The table lists the density of states near the Fermi level and work function of 13 films with (110) faces, as calculated with PBE in CP2K. The structures used had been relaxed beforehand with LDA.

```json
[
  {"crystal": "LaAlGe(110)", "crystal structure": "I4_1md", "film": "6.0 Å", "DOS within 0.2 eV of the Fermi level (states/eV per atom)": 0.4, "work function (eV)": 3.41},
  {"crystal": "HfC(110)", "crystal structure": "rock salt", "film": "14.5 Å", "DOS within 0.2 eV of the Fermi level (states/eV per atom)": 0.3, "work function (eV)": 3.55},
  {"crystal": "TiMo(110)", "crystal structure": "C2/m", "film": "3.9 Å", "DOS within 0.2 eV of the Fermi level (states/eV per atom)": 0.9, "work function (eV)": 3.63},
  {"crystal": "MnZn3Sn2S6(110)", "crystal structure": "–", "film": "7 Å, Sn at the surface", "DOS within 0.2 eV of the Fermi level (states/eV per atom)": 0.1, "work function (eV)": 3.76},
  {"crystal": "Hf2Cu(110)", "crystal structure": "I4/mmm", "film": "8.8 Å", "DOS within 0.2 eV of the Fermi level (states/eV per atom)": 1.1, "work function (eV)": 4.05},
  {"crystal": "MnZnS2(110)", "crystal structure": "–", "film": "7 Å, Mn at the surface", "DOS within 0.2 eV of the Fermi level (states/eV per atom)": 0.2, "work function (eV)": 4.22},
  {"crystal": "W2Mo(110)", "crystal structure": "Cmme", "film": "6.4 Å", "DOS within 0.2 eV of the Fermi level (states/eV per atom)": 1.0, "work function (eV)": 4.29},
  {"crystal": "TiTaSi4(110)", "crystal structure": "F222", "film": "8.2 Å", "DOS within 0.2 eV of the Fermi level (states/eV per atom)": 0.5, "work function (eV)": 4.34},
  {"crystal": "TiWSi4(110)", "crystal structure": "F222", "film": "8.0 Å", "DOS within 0.2 eV of the Fermi level (states/eV per atom)": 0.5, "work function (eV)": 4.40},
  {"crystal": "Fe2CoNi(110)", "crystal structure": "P4/mmm", "film": "6.1 Å", "DOS within 0.2 eV of the Fermi level (states/eV per atom)": 0.9, "work function (eV)": 4.87},
  {"crystal": "NiPtSi2(110)", "crystal structure": "P4mm", "film": "4.6 Å", "DOS within 0.2 eV of the Fermi level (states/eV per atom)": 0.2, "work function (eV)": 4.97},
  {"crystal": "AlIr(110)", "crystal structure": "CsCl type", "film": "6.3 Å", "DOS within 0.2 eV of the Fermi level (states/eV per atom)": 0.5, "work function (eV)": 5.13},
  {"crystal": "Cd3CuO4(110)", "crystal structure": "–", "film": "14 Å, Cu at the surface", "DOS within 0.2 eV of the Fermi level (states/eV per atom)": 0.3, "work function (eV)": 5.49}
]
```

The density of states near the Fermi level ranges from 0.1 states/eV per atom for MnZn3Sn2S6(110) to 1.1 states/eV per atom for Hf2Cu(110). The density of states near the Fermi level shows no clear dependence on the work function among these crystals. Nearly equal work function (4.22 eV for MnZnS2(110), 4.29 eV for W2Mo(110)) does not imply similar density of states near the Fermi level here, as the values of 0.2 states/eV per atom and 1.0 states/eV per atom show.